Substitution energy, change in volume per atom and distance to the site's neighbours across a set of point defects in crystals that contain oxygen

Here we collect 18 point defects in crystals that contain oxygen and list their substitution energy, change in volume per atom and distance to the site's neighbours. All values were calculated with SevenNet-l3i5, using SevenNet 0.13.0.

| crystal | crystal structure | defect | substitution energy (eV) | change in volume (%) | mean distance to neighbours (Å) |
|---|---|---|---|---|---|
| TiSiO4 | C2 | B-doped, cell of 36 atoms | 3.26 | -4.028 | 1.455 |
| Mg2SiO4 | P-3m1 | N-doped, cell of 42 atoms | 5.46 | 0.203 | 1.659 |
| TiIrO4 | Pmmm | N-doped, cell of 24 atoms | 3.35 | 0.055 | 1.955 |
| SiGe3O8 | R-3 | Al-doped, cell of 24 atoms | -2.44 | 0.425 | 1.973 |
| YScAlInO6 | R3 | Sn-doped, cell of 40 atoms | 4.41 | 3.119 | 2.095 |
| Ba2SrTi3O9 | P4mm | Zr-doped, cell of 30 atoms | -0.61 | 2.841 | 2.104 |
| NbO | Pm-3m | C-doped, cell of 24 atoms | 4.22 | 0.803 | 2.112 |
| Ga2O3 | C2/m | F-doped, cell of 30 atoms | 0.21 | 2.274 | 2.125 |
| HfGeO4 | P6_3mc | Bi-doped, cell of 36 atoms | 3.34 | 4.185 | 2.148 |
| Mg3ZnO4 | C2/m | Cu-doped, cell of 32 atoms | 2.03 | -0.189 | 2.169 |
| NbO2 | I4_1/a | Sb-doped, cell of 24 atoms | 3.60 | 2.714 | 2.210 |
| Zr3TiO8 | I-42m | Bi-doped, cell of 24 atoms | 7.34 | 2.950 | 2.227 |
| Y2O3 | Ia-3 | Mg-doped, cell of 40 atoms | 4.57 | -1.053 | 2.250 |
| MgO | I4/mmm | P-doped, −1.2% biaxial strain in the (001) plane, cell of 32 atoms | 7.88 | 3.279 | 2.281 |
| ZnO | rock salt | P-doped, cell of 54 atoms | 4.15 | 2.331 | 2.315 |
| CeO2 | fluorite | N-doped, cell of 24 atoms | 4.94 | 0.242 | 2.372 |
| SrO | rock salt | Ca-doped, cell of 32 atoms | -0.24 | -1.208 | 2.527 |
| NaScO2 | R-3m | Cd-doped, +4.5% biaxial strain in the (0001) plane, cell of 28 atoms | 3.03 | 0.861 | 2.570 |

If we sort the table by substitution energy, P-doped MgO comes out on top with 7.88 eV and Al-doped SiGe3O8 at the bottom with -2.44 eV. If you look for a link between substitution energy and change in volume per atom in these data, you will not find a clear one. A similar substitution energy does not mean a similar change in volume per atom. For N-doped TiIrO4 the values are 3.35 eV and 0.055 %, for Bi-doped HfGeO4 they are 3.34 eV and 4.185 %.